## Crystals of space group I4/mcm that contain aluminium, lattice parameter c, formation energy and minimum optical phonon frequency

Below are 7 crystals of space group I4/mcm that contain aluminium with their lattice parameter c, formation energy and minimum optical phonon frequency. I computed every value in SevenNet at the SevenNet-0 level.

| crystal | c (Å) | formation energy (eV/atom) | min. optical phonon at Γ (cm⁻¹) |
|---|---|---|---|
| ScAlO3 | 7.22 | -3.120 | -274.32 |
| AlGaO3 | 6.77 | -2.046 | -312.37 |
| LaAlO3 | 7.67 | -3.344 | -54.74 |
| AlInO3 | 7.17 | -2.122 | -243.30 |
| YAlO3 | 7.50 | -3.304 | -159.08 |
| Th2Al | 5.64 | -0.239 | 48.27 |
| LuAlO3 | 7.38 | -3.302 | -196.77 |

In this table the lattice parameter c runs against the formation energy in strict order: no crystal is out of place. The lattice parameter c is largest for LaAlO3, at 7.67 Å, and smallest for Th2Al, at 5.64 Å. In the series ScAlO3 7.22 Å, YAlO3 7.50 Å, LaAlO3 7.67 Å, only one element changes, moving down a group of the periodic table, and the lattice parameter c rises at every step. I write imaginary frequencies with a minus sign. A structure with such a frequency is not stable in the form shown here.